The following table reports calculated surface energy and mean nearest-neighbour distance for 10 films that contain tellurium. The calculations were made with PET-OMat-S, and UPET 0.3.1 was used throughout.

| crystal | crystal structure | film | surface energy (J/m²) | mean nearest-neighbour distance (Å) |
|---|---|---|---|---|
| TaTe4(100) | P4/mcc | 19.8 Å | 0.024 | 2.889 |
| ZnCd4Te5(100) | Imm2 | 9.2 Å | 0.187 | 2.751 |
| PdTe2(001) | Pa-3 | 6.7 Å | 0.201 | 2.709 |
| Pb5TeSe4(11-20) | R-3m | 8.7 Å | 0.224 | 2.914 |
| Mg2BeCd2Te5(11-20) | R3m | 6.8 Å | 0.227 | 2.681 |
| MnNiTe2(11-20) | R-3m | 3.8 Å | 0.372 | 2.525 |
| CdSiTeC(11-20) | R3m | 7.8 Å | 0.378 | 2.081 |
| YCuTe2(11-20) | P3m1 | 8.6 Å | 0.415 | 2.677 |
| NiPdTeSe(11-20) | P3m1 | 7.9 Å | 0.422 | 2.484 |
| PtTeSe(11-20) | P3m1 | 9.8 Å | 0.814 | 2.539 |

The surface energy ranges from 0.024 J/m² for TaTe4(100) to 0.814 J/m² for PtTeSe(11-20). Crystals with a higher surface energy tend, on the whole, to have a smaller mean nearest-neighbour distance. The tendency does not hold for PtTeSe(11-20) and CdSiTeC(11-20). With a surface energy of 0.814 J/m², PtTeSe(11-20) lies above CdSiTeC(11-20) at 0.378 J/m², yet the mean nearest-neighbour distance of PtTeSe(11-20) is larger, with 2.539 Å against 2.081 Å. Of the crystals listed, 3 contain selenium. Their mean surface energy is 0.487 J/m², compared with 0.258 J/m² for the others.